## Table of bulk modulus and lattice parameter a for crystals of the Cu3Au type

Listed here are 16 crystals of the Cu3Au type and their bulk modulus and lattice parameter a, each value calculated by Quantum ESPRESSO 7.5 with PBEsol.

```
crystal,bulk modulus (GPa),a (Å)
Zr3Hf,100.36,4.4522
Li3Sc,23.24,4.3745
ZrCd3,90.88,4.3446
YPt3,196.94,4.0607
ScGa3,83.12,4.0457
Ag3Pt,152.16,4.0097
Au3Rh,199.02,4.0050
LiAl3,67.13,3.9980
TiAl3,112.39,3.9455
HfRu3,258.41,3.8990
AgIr3,300.53,3.8798
AuRh3,255.57,3.8589
TiIr3,326.11,3.8331
TiRh3,261.10,3.8012
TiCo3,194.54,3.5515
AlNi3,209.13,3.5197
```

The highest bulk modulus belongs to TiIr3 (326.11 GPa), the lowest bulk modulus to Li3Sc (23.24 GPa). Crystals with a larger lattice parameter a mostly have a lower bulk modulus, with some exceptions. One exception: the lattice parameter a of HfRu3 is larger than that of TiCo3, 3.8990 Å against 3.5515 Å, yet its bulk modulus, 258.41 GPa, is higher than 194.54 GPa. Replacing one element by the next of its group, going down, raises bulk modulus each time: TiCo3 194.54 GPa, TiRh3 261.10 GPa, TiIr3 326.11 GPa. With lattice parameter a at 4.0050 Å for Au3Rh and 3.9980 Å for LiAl3, bulk modulus still separates them: 199.02 GPa and 67.13 GPa.